## The density, shear modulus and elastic constant C11 of selected crystals that contain nickel, as calculated

The data set covers 8 crystals that contain nickel. For each of them the density, shear modulus and elastic constant C11 were calculated in UPET with PET-OMat-S, and the results are listed in the table.

| crystal | density (g/cm³) | shear modulus (GPa) | C11 (GPa) |
|---|---|---|---|
| Co2NiRu (P3m1) | 9.812 | 100 | 357.14 |
| Co2NiRh (P3m1) | 9.792 | 98 | 341.56 |
| HfNiRuSi2 (I-4m2) | 9.028 | 81 | 261.07 |
| MnCoNi2 (P3m1) | 8.903 | 89 | 296.85 |
| Zn3Ni (Cu3Au type) | 8.059 | 34 | 127.15 |
| MnNi (CsCl type) | 7.638 | 49 | 184.23 |
| AlNi2Cu2 (R-3m) | 7.601 | 57 | 229.86 |
| Al4NiCu3 (P4/mmm) | 5.760 | 32 | 146.87 |

- Among the crystals listed, the highest density belongs to Co2NiRu (9.812 g/cm³) and the lowest density to Al4NiCu3 (5.760 g/cm³).
- The shear moduli and densities in the table broadly rise together, so that a crystal with a higher shear modulus usually also has a higher density.
- Set against Zn3Ni, AlNi2Cu2 breaks the pattern: with 57 GPa its shear modulus is higher than the 34 GPa of Zn3Ni, but with 7.601 g/cm³ its density is lower than the 8.059 g/cm³ of Zn3Ni.
- Splitting the table into the 3 crystals that contain cobalt and all others gives mean densities of 9.502 g/cm³ and 7.617 g/cm³, respectively.